## Maximum atomic spin moment, volume per atom and formation energy of crystals that contain copper

We calculate the maximum atomic spin moment, volume per atom and formation energy of 10 crystals that contain copper with PBE+U, using VASP 6.6.1, and collect the results in the table below.

```json
[
  {"crystal": "Eu3CuPd8As6", "structure": "C2/m", "max. spin moment of an atom (μB)": 6.71, "volume per atom (Å³)": 18.8, "formation energy (eV/atom)": -0.70},
  {"crystal": "GdAl2Cu", "structure": "R-3m", "max. spin moment of an atom (μB)": 7.06, "volume per atom (Å³)": 18.5, "formation energy (eV/atom)": -0.44},
  {"crystal": "VCu3I6O18", "structure": "P-1", "max. spin moment of an atom (μB)": 1.89, "volume per atom (Å³)": 15.7, "formation energy (eV/atom)": -0.90},
  {"crystal": "V6Fe4Cu2O17", "structure": "Cm", "max. spin moment of an atom (μB)": 3.70, "volume per atom (Å³)": 14.6, "formation energy (eV/atom)": -1.93},
  {"crystal": "MnInCu2F7", "structure": "Imma", "max. spin moment of an atom (μB)": 4.66, "volume per atom (Å³)": 14.5, "formation energy (eV/atom)": -2.18},
  {"crystal": "Na4CrCuF8", "structure": "P4/mmm", "max. spin moment of an atom (μB)": 3.58, "volume per atom (Å³)": 14.3, "formation energy (eV/atom)": -2.65},
  {"crystal": "ZnCrCu2O4", "structure": "C222_1", "max. spin moment of an atom (μB)": 2.16, "volume per atom (Å³)": 13.9, "formation energy (eV/atom)": -1.32},
  {"crystal": "MnCuP2O8", "structure": "P2_1/m", "max. spin moment of an atom (μB)": 3.87, "volume per atom (Å³)": 13.2, "formation energy (eV/atom)": -2.16},
  {"crystal": "Mn9CuAg2O16", "structure": "C222", "max. spin moment of an atom (μB)": 4.57, "volume per atom (Å³)": 11.8, "formation energy (eV/atom)": -1.69},
  {"crystal": "Li6VCuF12", "structure": "R-3", "max. spin moment of an atom (μB)": 1.01, "volume per atom (Å³)": 11.0, "formation energy (eV/atom)": -2.94}
]
```

Crystals with a larger volume per atom mostly have a higher formation energy as well. The tendency does not hold for MnInCu2F7 and Mn9CuAg2O16. With 14.5 Å³ against 11.8 Å³, MnInCu2F7 has the larger volume per atom, yet its formation energy (-2.18 eV/atom) is lower than that of Mn9CuAg2O16 (-1.69 eV/atom).

The 3 crystals that contain fluorine have a mean formation energy of -2.59 eV/atom, the others one of -1.31 eV/atom. GdAl2Cu shows the highest formation energy in the table, at -0.44 eV/atom, while Li6VCuF12 has the lowest, at -2.94 eV/atom.